Calculations with PBEsol, run in VASP 6.6.1, supplied the formation energy, volume per atom and density of the 11 crystals that contain nitrogen collected in the table below. The mean atomic mass shown alongside follows from the formula alone and is not a calculated result.

| crystal | structure | formation energy (eV/atom) | volume per atom (Å³) | mean atomic mass (u) | density (g/cm³) |
|---|---|---|---|---|---|
| Si3C3N8 | P-6 | -0.256 | 8.18 | 16.6 | 3.370 |
| ScAlGa2N4 | P2/m | -0.901 | 9.63 | 33.4 | 5.764 |
| Ta3NbN4 | Imm2 | -1.366 | 10.45 | 86.5 | 13.736 |
| Ti3N2 | R-3c | -1.662 | 10.92 | 34.3 | 5.221 |
| Zr2VN3 | I4/mmm | -1.626 | 10.97 | 45.9 | 6.946 |
| Sc5In2N7 | I4/mmm | -1.413 | 11.62 | 39.5 | 5.638 |
| Zr6CN5 | C2/m | -1.823 | 11.97 | 52.4 | 7.275 |
| InAlN2 | C2 | -0.570 | 12.29 | 42.5 | 5.737 |
| TaNb5N6 | R3 | -0.926 | 12.85 | 60.8 | 7.855 |
| In5BN6 | R3 | -0.052 | 13.31 | 55.7 | 6.955 |
| Al2InP2N | I-4m2 | -0.477 | 17.63 | 40.8 | 3.842 |

At one end of the range stands Ta3NbN4, whose density of 13.736 g/cm³ is the highest here. At the other end is Si3C3N8, with 3.370 g/cm³. Broadly speaking, a higher mean atomic mass goes hand in hand with a higher density in this table.

Al2InP2N and ScAlGa2N4 go against the tendency: Al2InP2N has the higher mean atomic mass of the two (40.8 u against 33.4 u), while its density is lower (3.842 g/cm³ against 5.764 g/cm³). Density is mean atomic mass divided by volume per atom, so heavier atoms do not guarantee a denser crystal if they are spread out enough. That is what happens with Al2InP2N: its volume per atom is 17.63 Å³, while that of ScAlGa2N4 is 9.63 Å³.